# Crystals with the rock-salt structure: density of states near the Fermi level and Fermi velocity

The table lists the density of states near the Fermi level and Fermi velocity of 9 crystals with the rock-salt structure, calculated with PBEsol in FLEUR MaX-R8.1. Structural relaxation was done separately, with PBE. Unlike the other columns, the mean atomic mass follows directly from the formula.

| crystal | DOS within 0.2 eV of the Fermi level (states/eV per atom) | mean Fermi velocity (×10⁵ m/s) | mean atomic mass (u) |
|---|---|---|---|
| BAs | 0.4 | 12.22 | 42.87 |
| BP | 0.4 | 11.09 | 20.89 |
| NiSi | 0.6 | 7.95 | 43.39 |
| YBi | 0.2 | 6.99 | 148.94 |
| WP | 1.1 | 5.46 | 107.41 |
| TbO | 3.2 | 0.81 | 87.46 |
| TbS | 4.8 | 0.62 | 95.50 |
| TbSe | 5.4 | 0.57 | 118.95 |
| TbTe | 6.1 | 0.54 | 143.26 |

Of all entries, BAs has the highest Fermi velocity, at 12.22 ×10⁵ m/s, and TbTe the lowest, at 0.54 ×10⁵ m/s. On the whole, entries whose density of states near the Fermi level is higher show a lower Fermi velocity. Compare BAs and YBi: BAs has the higher density of states near the Fermi level, 0.4 states/eV per atom against 0.2 states/eV per atom, yet its Fermi velocity of 12.22 ×10⁵ m/s is higher than the 6.99 ×10⁵ m/s found for YBi.